Crystals that contain molybdenum: minimum direct gaps

The table below lists the minimum direct gaps of 7 crystals that contain molybdenum, as calculated with LDA in SIESTA 5.4.2. All calculations start from geometries that had been relaxed with PBE+D3(BJ). The mean atomic mass given in the table is derived from the composition rather than from the calculations.

```json
[
  {"crystal": "W3MoS8 (Imm2)", "minimum direct gap (eV)": 1.552, "mean atomic mass (u)": 75.3},
  {"crystal": "Mo4Se7S (P3m1)", "minimum direct gap (eV)": 1.093, "mean atomic mass (u)": 80.7},
  {"crystal": "WMoTeS3 (Imm2)", "minimum direct gap (eV)": 0.550, "mean atomic mass (u)": 83.9},
  {"crystal": "MoS2 (P6_3/mmc)", "minimum direct gap (eV)": 1.712, "mean atomic mass (u)": 53.4},
  {"crystal": "WMoSe2S2 (Cm)", "minimum direct gap (eV)": 1.329, "mean atomic mass (u)": 83.6},
  {"crystal": "NbReMo2S8 (Imm2)", "minimum direct gap (eV)": 1.490, "mean atomic mass (u)": 60.6},
  {"crystal": "Mo4SeS7 (P3m1)", "minimum direct gap (eV)": 1.349, "mean atomic mass (u)": 57.3}
]
```

As a rule, those crystals whose mean atomic mass is higher have a minimum direct gap that is smaller. An exception is W3MoS8 compared with Mo4SeS7. Its mean atomic mass is higher: 75.3 u versus 57.3 u. Its minimum direct gap is larger: 1.552 eV versus 1.349 eV. Of all the entries, MoS2 shows the largest minimum direct gap (1.712 eV) and WMoTeS3 the smallest (0.550 eV).